**Elastic constant C44, lattice parameter c and volume per atom for a set of crystals of space group P6_3/mmc that contain antimony**

We report the elastic constant C44, lattice parameter c and volume per atom of 8 crystals of space group P6_3/mmc that contain antimony, calculated at the PBEsol level with VASP.

```
crystal	C44 (GPa)	c (Å)	volume per atom (Å³)
Li2CuSb	19	8.407	17.65
CaAuSb	20	8.019	24.79
SrAuSb	24	8.629	27.33
NaHgSb	6	8.723	28.59
Na3Sb	9	9.445	28.84
KHgSb	9	10.179	33.93
K3Sb	5	10.685	41.93
Rb3Sb	4	11.132	47.65
```

The elastic constant C44 ranges from 4 GPa for Rb3Sb to 24 GPa for SrAuSb. As a general tendency, the lattice parameter c is smaller in crystals whose elastic constant C44 is higher. The trend does not hold for KHgSb and NaHgSb. Although KHgSb has the higher elastic constant C44 (9 GPa versus 6 GPa), its lattice parameter c of 10.179 Å is larger than the 8.723 Å of NaHgSb.